For 9 crystals of space group R-3m, the band gaps were calculated with r2SCAN+D4, using VASP, and are listed in the table. The crystal structures had been relaxed with r2SCAN+D3(BJ) before these calculations. The mean atomic mass comes from the formula of each crystal rather than from the calculations.

| crystal | band gap (eV) | mean atomic mass (u) |
|---|---|---|
| CuO2 | 0.00 | 31.85 |
| CdCl2 | 4.15 | 61.10 |
| In2S3 | 0.99 | 65.16 |
| Sb2Se3 | 0.15 | 96.09 |
| As4Te3 | 0.00 | 97.50 |
| SrTl2O2 | 2.00 | 105.68 |
| BaTl2O2 | 1.95 | 115.62 |
| Sb2Te3 | 0.29 | 125.26 |
| Bi2TeSe2 | 1.00 | 140.70 |

There is no clear connection between the mean atomic mass and the band gap of these crystals.